The density of states near the Fermi level and work function shown here for 9 films with (11-20) faces that contain carbon were obtained by calculation, with r2SCAN as the method and GPAW as the program. The crystal structures were relaxed beforehand with PBEsol.

```
crystal        crystal structure                   film  DOS within 0.2 eV of the Fermi level (states/eV per atom)  work function (eV)
NbVC2(11-20)               P-6m2                  4.5 Å                                                        0.7               3.925
Si3C(11-20)                  R3m                  9.9 Å                                                        0.3               4.846
Y2C(11-20)                     –  7 Å, Y at the surface                                                        0.8               2.789
MoC(11-20)               WC type                  7.2 Å                                                        0.4               4.263
Ga13C2(11-20)               R-3m                  7.6 Å                                                        0.2               4.221
Si2GeC(11-20)                R3m                  8.8 Å                                                        0.2               4.823
V2AlC(11-20)            P6_3/mmc                  7.2 Å                                                        0.6               3.805
ZrVWC2(11-20)                R3m                  6.2 Å                                                        0.7               3.520
Al2CS(11-20)                 R3m                  8.5 Å                                                        0.2               4.028
```

- If we separate out the 3 crystals that contain vanadium, their mean density of states near the Fermi level is 0.7 states/eV per atom, against 0.4 states/eV per atom for the rest.
- As a rule, though not a strict one, the crystals with a larger work function are those with a lower density of states near the Fermi level.
- The tendency does not always hold. For Si3C(11-20) the work function is 4.846 eV, for Ga13C2(11-20) it is 4.221 eV. The density of states near the Fermi level of Si3C(11-20) is 0.3 states/eV per atom, which is higher than the 0.2 states/eV per atom of Ga13C2(11-20).